The table lists the volume per atom and density of 11 crystals of two elements, calculated with MACE-MPA-0 in MACE 0.3.16.

```
crystal  structure  volume per atom (Å³)  density (g/cm³)
Cu5Ge2        R-3m                14.041             7.82
WO3         P4/ncc                14.370             6.70
Al4Ru3          Cm                14.628             6.67
RuMo          P3m1                14.856            11.01
AuW      CsCl type                16.859            18.75
HfSi          Pnma                17.023            10.08
Hf2S      P6_3/mmc                19.602            10.99
MgHg2       I4/mmm                22.548            10.45
GeSn3        P-4m2                32.324             5.51
La2Bi       I4/mmm                34.424             7.83
Cs2Te     P6_3/mmc                51.780             4.21
```

- Cs2Te has the largest volume per atom in the table (51.780 Å³), and Cu5Ge2 has the smallest volume per atom (14.041 Å³).
- The table shows no clear relation between volume per atom and density.
- Density is the mean atomic mass divided by the volume per atom. With mass in u and volume in Å³, multiplying by 1.6605 gives g/cm³.